**A look at the band gaps of crystals that contain gallium**

I ran WC calculations in Quantum ESPRESSO for 11 crystals that contain gallium, and the table collects the resulting band gaps. All structures were first relaxed with PBE, and the calculations start from those. Unlike the other values, the mean atomic mass comes straight from the chemical formula.

| crystal | mean atomic mass (u) | band gap (eV) |
|---|---|---|
| LuAlGa2O6 (Cm) | 44 | 2.75 |
| GaIn2Sb2P (Imm2) | 96 | 0.00 |
| Al5GaSb2As4 (P1) | 62 | 0.74 |
| Sc8AlGaN10 (R-3m) | 30 | 0.21 |
| AlGaAsN (P3m1) | 46 | 0.00 |
| LuScAlGaO6 (Cm) | 41 | 3.37 |
| GaIn3P4 (P-43m) | 67 | 0.47 |
| Zr2HfGa (Heusler) | 108 | 0.00 |
| Ga2SbAs (P-4m2) | 84 | 0.00 |
| Al2Ga3Sb3As2 (R3m) | 78 | 0.00 |
| Sc2AlGaB2N6 (Cm) | 24 | 2.06 |

If I separate the 3 crystals that contain scandium from the others, their mean band gap comes to 1.88 eV, compared with 0.49 eV. The band gap and the mean atomic mass largely move against each other: the larger the one, the lower the other, as a rule. The tendency does not hold for LuAlGa2O6 compared with Sc8AlGaN10. Although the band gap of LuAlGa2O6 is larger (2.75 eV against 0.21 eV), its mean atomic mass, 44 u, is higher than the 30 u of Sc8AlGaN10. LuScAlGaO6 and Sc2AlGaB2N6 also go against the trend. With 3.37 eV, the band gap of LuScAlGaO6 is larger than the 2.06 eV of Sc2AlGaB2N6, but its mean atomic mass is higher, at 41 u compared with 24 u.